Crystals that contain tin compared by volume per atom and electronic permittivity

Here we compare 17 crystals that contain tin. For each one the table gives the volume per atom and electronic permittivity. The values come from r2SCAN calculations in the unnamed plane-wave code.

| crystal | volume per atom (Å³) | electronic relative permittivity |
|---|---|---|
| CsSnCl3 (Pnma) | 32.535 | 3.4 |
| SnSe2 (I-42d) | 32.492 | 6.3 |
| MgSnPbBr6 (P312) | 32.066 | 4.6 |
| MgSn2Br6 (P-31m) | 31.577 | 4.9 |
| SnSeS (I2_12_12_1) | 30.804 | 5.6 |
| CsRbSnCl6 (F-43m) | 30.691 | 2.7 |
| KSn2Cl5 (I4/mcm) | 28.308 | 3.8 |
| HfSnO4 (Pmma) | 20.318 | 2.8 |
| TiPtSn (half-Heusler) | 19.749 | 18.3 |
| SnO2 (C2/m) | 14.021 | 3.8 |
| SnO2 (I4_1/amd) | 13.604 | 3.8 |
| SnO2 (Pbca) | 12.627 | 4.0 |
| HfSnO4 (Pnc2) | 12.064 | 4.3 |
| Si2SnN4 (Pm) | 12.051 | 4.8 |
| SnO2 (Pbcn) | 11.863 | 4.2 |
| Si4SnC5 (I-4) | 11.279 | 7.2 |
| Mg2GeSnO6 (R3) | 10.282 | 3.5 |

At the top of the electronic permittivity scale stands TiPtSn, with 18.3. At the bottom stands CsRbSnCl6, with 2.7. Compare the electronic permittivity with the volume per atom. No clear trend links them in this set.